Results for crystals of the NiAs type: lattice parameter c, density and mean nearest-neighbour distance

Calculations with r2SCAN-L, carried out in VASP, provided the lattice parameter c, density and mean nearest-neighbour distance of the 11 crystals of the NiAs type given in the table. The mean atomic mass is not a calculated quantity. It follows directly from the chemical formula.

```
crystal	c (Å)	mean atomic mass (u)	density (g/cm³)	mean nearest-neighbour distance (Å)
MoP	6.42	63.46	7.20	2.466
AlSb	6.33	74.37	5.29	2.861
MgS	6.10	28.18	2.70	2.589
CrP	5.95	41.48	5.59	2.324
PdTe	5.80	117.01	8.79	2.824
AuPb	5.73	202.08	12.77	2.943
AlP	5.70	28.98	3.03	2.514
AuSn	5.68	157.84	11.06	2.872
AuBi	5.65	202.97	12.86	2.924
NbN	5.60	53.46	8.28	2.215
AuSi	5.57	112.53	10.15	2.651
```

Where the density is higher, the mean atomic mass is mostly higher too. One deviation from the trend is found when NbN is compared with AlSb: with a higher density (8.28 g/cm³ against 5.29 g/cm³), NbN nevertheless has a mean atomic mass that is lower (53.46 u against 74.37 u). More room is taken up per atom in AlSb than in NbN, at 23.4 Å³ and 10.7 Å³ respectively. For this reason AlSb is the less dense of the two, although its atoms are heavier. Averaged over the 4 crystals that contain gold, the density is 11.71 g/cm³. For the other crystals, the average is 5.84 g/cm³. With 12.86 g/cm³, AuBi has the highest density of all crystals in the table, whereas the density of MgS is lowest, at 2.70 g/cm³.